Below are mean nearest-neighbour distance, density and formation energy for 8 crystals of three elements. These are calculated values, obtained with LDA in SIESTA 5.4.2. Unlike the other columns, the mean atomic mass follows directly from the formula.

| crystal | structure | mean nearest-neighbour distance (Å) | density (g/cm³) | formation energy (eV/atom) | mean atomic mass (u) |
|---|---|---|---|---|---|
| In2CuBi2 | I4mm | 3.0067 | 9.878 | 0.148 | 142.2 |
| ZrZnCu2 | Heusler | 2.6045 | 8.660 | −0.290 | 70.9 |
| SrHfSb6 | P4/mmm | 3.1803 | 7.963 | −0.259 | 124.6 |
| Cd4SO3 | Pm-3m | 2.4098 | 7.857 | −1.121 | 66.2 |
| Nb2TeS3 | Imm2 | 2.5005 | 5.516 | −1.122 | 68.3 |
| Al12CuRu | Amm2 | 2.5419 | 3.783 | −0.124 | 34.9 |
| Al4As3P | P-43m | 2.4032 | 3.444 | −0.527 | 45.5 |
| Be5SeS4 | I-4m2 | 2.0875 | 2.954 | −1.092 | 25.2 |

The mean nearest-neighbour distance and the density tend to increase together in this table. An exception: Al12CuRu has a larger mean nearest-neighbour distance than Cd4SO3 (2.5419 Å against 2.4098 Å), yet its density of 3.783 g/cm³ is lower than the 7.857 g/cm³ of Cd4SO3.

Densities from LDA are usually slightly too high, because the volumes are slightly smaller than measured.